# Crystals of space group I-4: volume per atom, maximum zone-centre phonon frequency without LO shift and Poisson's ratio

In UPET, with PET-MAD-S 1.6, the volume per atom, maximum zone-centre phonon frequency without LO shift and Poisson's ratio were calculated for 7 crystals of space group I-4, and the table reports the results.

```
crystal	volume per atom (Å³)	max. phonon at Γ, no LO shift (cm⁻¹)	Poisson's ratio
CdCu2SiSe4	22.5	371.0	0.3324
MgCu2GeTe4	28.5	266.2	0.3269
BeCuSn2As4	23.0	494.8	0.3015
Li2AlInSe4	24.8	361.4	0.2887
Si4PbC5	11.7	810.9	0.1998
Si4SnC5	11.4	809.7	0.1779
Si4GeC5	10.7	830.3	0.1674
```

The Poisson's ratio ranges from 0.1674 for Si4GeC5 to 0.3324 for CdCu2SiSe4. In general, a higher maximum zone-centre phonon frequency without LO shift goes with a lower Poisson's ratio in this table. An exception is CdCu2SiSe4 against MgCu2GeTe4: CdCu2SiSe4 has the higher maximum zone-centre phonon frequency without LO shift of the two (371.0 cm⁻¹ against 266.2 cm⁻¹), yet its Poisson's ratio of 0.3324 is higher than that of MgCu2GeTe4 (0.3269).